**The band gaps of crystals of three elements**

We calculated the band gaps of 9 crystals of three elements with r2SCAN, using VASP 6.6.1. The values are collected below. The mean atomic mass is not a calculated result. It follows directly from the formula.

```
crystal            band gap (eV)  mean atomic mass (u)
TiCo3H (Pm-3m)               0.0                    45
BeGeSb2 (P3m1)               0.0                    81
Be2TeO (P3m1)                0.0                    40
BaAg2As2 (I4/mmm)            0.0                   101
Ga4AsP3 (P-43m)              1.6                    56
ZnBe5Te6 (P-4m2)             2.3                    73
HfTi3O8 (Pmm2)               3.3                    38
ScAl3N4 (P1)                 4.0                    23
LaPO4 (P6_222)               5.7                    39
```

The mean atomic mass and the band gap tend to move in opposite directions in this table. A crystal with a higher mean atomic mass will most often have a smaller band gap. A few may break the pattern. Not every pair follows the trend. For ZnBe5Te6 the mean atomic mass is 73 u and the band gap is 2.3 eV. For Be2TeO they are 40 u and 0.0 eV. So ZnBe5Te6 has the higher mean atomic mass, but its band gap is larger.